### Change in volume per atom, distance to the site's neighbours and maximum atomic spin moment for a set of point defects in crystals that contain sulfur

Calculations with PBE+D3(BJ) in VASP were carried out for 6 point defects in crystals that contain sulfur, and the resulting change in volume per atom, distance to the site's neighbours and maximum atomic spin moment are tabulated below.

```
crystal,crystal structure,defect,change in volume (%),mean distance to neighbours (Å),max. spin moment of an atom (μB)
Se2S7,P1,12.5% As,-0.045,2.29,0.29
Al2SeS,P-6m2,"P-doped, cell of 32 atoms",-0.702,2.32,0.15
NbVS4,P-6m2,"Ti-doped, cell of 24 atoms",1.325,2.42,0.87
ZrSnS4,P2/m,6.25% P,-0.043,2.64,0.26
Sn4SeS7,Pm,"As-doped, cell of 24 atoms",-0.074,2.74,0.22
VW3S8,P-6m2,16.7% Bi,3.589,2.80,0.75
```

- Of the crystals listed, VW3S8 with 16.7% Bi has the largest change in volume per atom (3.589 %), while P-doped Al2SeS has the smallest change in volume per atom (-0.702 %).
- If the crystals are compared pairwise, the one with the larger maximum atomic spin moment mostly also has the larger change in volume per atom.
- If Se2S7 with 12.5% As is compared with ZrSnS4 with 6.25% P, the tendency is seen to be reversed. The maximum atomic spin moment of Se2S7 with 12.5% As (0.29 μB) is larger than that of ZrSnS4 with 6.25% P (0.26 μB), whereas its change in volume per atom (-0.045 %) is smaller than that of ZrSnS4 with 6.25% P (-0.043 %).
- Averaged over the 3 crystals that contain selenium, the change in volume per atom comes to -0.274 %, against 1.624 % for the crystals that do not.